We calculated the minimum direct gap, mean nearest-neighbour distance and density of 14 crystals that contain lead at the rev-vdW-DF2 level with VASP. The values are listed in the table below.

```
crystal      structure  minimum direct gap (eV)  mean nearest-neighbour distance (Å)  density (g/cm³)
Pb2TeSe           R-3m                    0.546                               3.1328            8.120
PbBi2Sb2Te7       P3m1                    0.199                               3.1148            7.220
SnPbI2Br2          R3m                    2.037                               3.1029            5.377
SnPbBr4           R-3m                    2.130                               3.0354            5.145
Pb8Te2Se5S          Pm                    0.277                               3.0263            7.962
GePbSeS         Pmn2_1                    0.454                               2.7324            6.500
SnPbBr6           P312                    1.545                               2.7069            4.690
ZrPbS4            P3m1                    0.591                               2.6344            5.017
Sn2PbO3         P4/nmm                    1.428                               2.2672            7.234
Pb2O3             Cmcm                    1.019                               2.2648            9.935
SnPbF4          C222_1                    3.281                               2.2402            6.268
SnPb5O8            P-1                    2.417                               2.1528            8.365
MgPb3O4           I4mm                    2.235                               2.1352            7.565
GePbO2          Cmc2_1                    1.782                               1.9958            7.825
```

Across the table, the density is highest for Pb2O3 (9.935 g/cm³) and lowest for SnPbBr6 (4.690 g/cm³). For the crystals considered here, knowing the density gives little indication of the mean nearest-neighbour distance. Of the crystals listed, 3 contain bromine. Their density averages 5.071 g/cm³, whereas the remaining crystals average 7.456 g/cm³.